Gathered in the table are 9 molybdenum vacancies, together with their maximum shift of a host atom, outward shift of the neighbours and defect formation energy as calculated with the unnamed code using PBE+D3(BJ).

| crystal | crystal structure | defect | max. shift of a host atom (Å) | mean outward shift of neighbours (Å) | defect formation energy (eV) |
|---|---|---|---|---|---|
| WMoTe4 | P2_1/m | Mo vacancy, cell of 23 atoms | 0.60 | 0.0 | 2.203 |
| MoTe2 | P2_1/m | Mo vacancy (site 1 of 2), cell of 23 atoms | 0.57 | 0.0 | 2.171 |
| WMo3Se3S5 | Pm | Mo vacancy (next to 4 S and 2 Se), cell of 23 atoms | 0.40 | 0.0 | 5.825 |
| WMoO4 | P-6m2 | Mo vacancy, cell of 23 atoms | 0.14 | 0.1 | 6.031 |
| Mo4TeSe7 | P3m1 | Mo vacancy (site 1 of 4), cell of 47 atoms | 0.11 | −0.1 | 3.711 |
| VWMo2S8 | Cm | Mo vacancy (site 1 of 2), cell of 23 atoms | 0.07 | 0.0 | 5.728 |
| TaMoS4 | P-6m2 | Mo vacancy, cell of 23 atoms | 0.06 | 0.0 | 6.848 |
| NbMoS4 | P-6m2 | Mo vacancy, −1.2% biaxial strain in the (0001) plane, cell of 23 atoms | 0.05 | 0.0 | 6.902 |
| WMo3S8 | Pmm2 | Mo vacancy (site 3 of 3), cell of 23 atoms | 0.03 | 0.0 | 6.917 |

The largest maximum shift of a host atom in the set belongs to the Mo vacancy in WMoTe4 (0.60 Å), and the smallest to the Mo vacancy in WMo3S8 (0.03 Å). On the whole, the defect formation energy and the maximum shift of a host atom move in opposite directions: where the defect formation energy is higher, the maximum shift of a host atom is usually smaller. One departure from the trend concerns the Mo vacancy in WMo3Se3S5 and the Mo vacancy in Mo4TeSe7. Although the defect formation energy of the Mo vacancy in WMo3Se3S5 is higher, at 5.825 eV compared with 3.711 eV, its maximum shift of a host atom is larger, 0.40 Å against 0.11 Å.

The energies of the defects, all of which are neutral, are given for the exchange of atoms with the pure elements.